Change in volume per atom and substitution energy of point defects in crystals that contain germanium

Here we turn to 11 point defects in crystals that contain germanium, whose change in volume per atom and substitution energy were calculated with r2SCAN. All calculations were made in VASP 6.6.1, and the table below sets out the results.

```
crystal     crystal structure                      defect  change in volume (%)  substitution energy (eV)
Ge2SnTe2Se               P3m1  Ga-doped, cell of 24 atoms                 -0.62                    -0.233
GeC7                    P-43m   B-doped, cell of 64 atoms                 -2.39                    -4.390
GeN2                     Pa-3   C-doped, cell of 24 atoms                  1.29                     1.568
WGe2                   I4/mmm  Al-doped, cell of 27 atoms                 -0.18                    -0.824
GeSb2Te4                 R-3m  Sn-doped, cell of 28 atoms                  1.31                    -0.555
Si3Ge5                   P3m1  Al-doped, cell of 32 atoms                  0.34                     0.421
SiGe3                    P3m1  Sb-doped, cell of 36 atoms                  1.69                     1.012
Ba2ZnGe2O7            P-42_1m  Al-doped, cell of 24 atoms                 -0.45                    -0.937
Si2Ge                    P3m1   P-doped, cell of 24 atoms                 -0.89                     0.402
Si4Ge                      Cm  Al-doped, cell of 30 atoms                  0.84                     0.788
Si7Ge                      Pm  As-doped, cell of 32 atoms                 -0.01                     0.519
```

On the whole, the substitution energy is higher where the change in volume per atom is larger. This is a tendency, not a strict law. The tendency does not hold for Sn-doped GeSb2Te4 and As-doped Si7Ge. Here the crystal with the larger change in volume per atom, Sn-doped GeSb2Te4 (1.31 % against -0.01 %), has the lower substitution energy: -0.555 eV against 0.519 eV. Al-doped WGe2 and P-doped Si2Ge also do not follow the tendency. With -0.18 %, the change in volume per atom of Al-doped WGe2 is larger than the -0.89 % of P-doped Si2Ge, while the substitution energy of Al-doped WGe2, -0.824 eV, is lower than that of P-doped Si2Ge, 0.402 eV. It is useful to split the table. The 5 crystals that contain silicon average 0.628 eV in substitution energy, while the others average -0.895 eV. Of all the crystals in the table, C-doped GeN2 has the highest substitution energy, 1.568 eV, and B-doped GeC7 the lowest, -4.390 eV. The defect energies assume neutral defects, with atoms exchanged with the pure elements.